Work function and density of states near the Fermi level for a set of films with (311) faces

Calculated work function and density of states near the Fermi level are given for 8 films with (311) faces. The calculations used PBEsol and were run in VASP 6.6.1.

| crystal | crystal structure | film | work function (eV) | DOS within 0.2 eV of the Fermi level (states/eV per atom) |
|---|---|---|---|---|
| Pd(311) | – | 10 Å, Pd at the surface | 5.0 | 2.137 |
| Sr(311) | bcc | 9.4 Å | 2.5 | 1.480 |
| PtRh4(311) | – | 11 Å, Pt at the surface | 5.4 | 1.361 |
| Co(311) | fcc | 10.4 Å | 4.6 | 1.113 |
| Al2Pd(311) | antifluorite | 7.1 Å | 4.5 | 0.455 |
| Ag(311) | – | 10 Å, Ag at the surface | 4.3 | 0.280 |
| NiSi2(311) | fluorite | 8.1 Å | 5.0 | 0.268 |
| Ni9Si16Sn2(311) | – | 15 Å, Sn at the surface | 4.4 | 0.199 |

Pd(311) has the highest density of states near the Fermi level in this set (2.137 states/eV per atom). The lowest value is that of Ni9Si16Sn2(311) (0.199 states/eV per atom). The work function and the density of states near the Fermi level show no consistent trend with respect to each other here.